Calculated density, formation energy and band gap of crystals of space group I-42m that contain oxygen

For 9 crystals of space group I-42m that contain oxygen, the density, formation energy and band gap were calculated with PBEsol in GPAW 26.7.0. The values are given below.

| crystal | density (g/cm³) | formation energy (eV/atom) | band gap (eV) |
|---|---|---|---|
| ZrHf2SnO8 | 8.6 | −3.06 | 3.711 |
| HfAl2PbO6 | 8.6 | −2.61 | 2.311 |
| KYHf2O6 | 7.4 | −3.26 | 4.067 |
| Zr2HfGeO8 | 7.2 | −3.11 | 4.139 |
| KNb2BiO6 | 6.9 | −2.21 | 0.000 |
| Zr2HfSiO8 | 6.8 | −3.35 | 4.091 |
| NaLaZr2O6 | 5.5 | −3.24 | 3.716 |
| KScNb2O6 | 5.1 | −2.63 | 0.000 |
| LaTi2O6 | 4.8 | −2.95 | 0.000 |

For HfAl2PbO6 and KScNb2O6, the formation energies nearly coincide at −2.61 eV/atom and −2.63 eV/atom, whereas the band gap is 2.311 eV for HfAl2PbO6 and 0.000 eV for KScNb2O6. The formation energy and the band gap tend to move in opposite directions.

An exception is HfAl2PbO6: its formation energy is higher than that of LaTi2O6 (−2.61 eV/atom against −2.95 eV/atom), yet its band gap is larger (2.311 eV against 0.000 eV). Averaged over the 5 crystals that contain hafnium, the band gap is 3.664 eV. Over the remaining crystals it is 0.929 eV. Whether each of these crystals can actually be made is not established by such calculations, and some are known only on paper.